The table holds the change in volume per atom, substitution energy and distance to the site's neighbours of 20 point defects in crystals that contain gallium. All values are my own calculations with PET-OMAD-S+D3(BJ), run in UPET 0.3.1.

```
crystal	crystal structure	defect	change in volume (%)	substitution energy (eV)	mean distance to neighbours (Å)
AlGa3O6	Cm	Si-doped, cell of 30 atoms	-0.6	-1.5	1.66
GaInP2	R3m	S-doped, cell of 28 atoms	0.0	-0.5	2.20
Ga3As2P	P3m1	S-doped, cell of 24 atoms	0.4	-0.4	2.45
GaIn2As3	I-4m2	P-doped, cell of 30 atoms	-0.8	-0.1	2.45
Ga2In2TeSe3	Cm	Br-doped, +1% biaxial strain in the (100) plane, cell of 32 atoms	0.5	0.0	2.79
GaP	wurtzite	Si-doped, −0.75% biaxial strain in the (0001) plane, cell of 36 atoms	-0.4	0.2	2.27
AlGa2As2P	Imm2	Sb-doped, cell of 30 atoms	1.5	0.6	2.57
AlGa5As4P2	Pmm2	Si-doped, cell of 24 atoms	-0.7	0.7	2.32
GaIn3AsP3	Cm	Cd-doped, cell of 32 atoms	-0.1	0.7	2.50
GaAgTe2	I-42d	Hg-doped, cell of 32 atoms	0.9	0.8	2.75
AlGaIn2As4	R3m	Hg-doped, cell of 32 atoms	1.1	1.1	2.58
MgGa2SnAs4	I-42m	Hg-doped, cell of 40 atoms	0.9	1.1	2.59
GaInCu2O4	P-3m1	Sn-doped, cell of 32 atoms	2.8	1.1	2.12
GaBAs2	R3m	Sn-doped, cell of 28 atoms	2.1	1.1	2.51
GaS	R-3m	As-doped, +2.4% biaxial strain in the (0001) plane, cell of 64 atoms	0.0	1.4	2.41
GaIn2AsP2	P3m1	Pb-doped, cell of 24 atoms	2.8	1.4	2.68
Al2GaN3	P3m1	In-doped, cell of 48 atoms	1.5	1.9	2.07
Al3Ga2InAs3P3	Cm	Sn-doped, cell of 36 atoms	2.0	1.9	2.58
Ga4AsN3	P-43m	Pb-doped, cell of 32 atoms	2.8	2.4	2.40
Y2AlGaN4	P2/m	Pb-doped, cell of 32 atoms	2.9	3.0	2.29
```

Where the substitution energy is higher, the change in volume per atom tends to be larger too, with some exceptions. An exception I find is As-doped GaS, whose substitution energy (1.4 eV) is higher than that of Sb-doped AlGa2As2P (0.6 eV) while its change in volume per atom (0.0 %) is smaller than that of Sb-doped AlGa2As2P (1.5 %).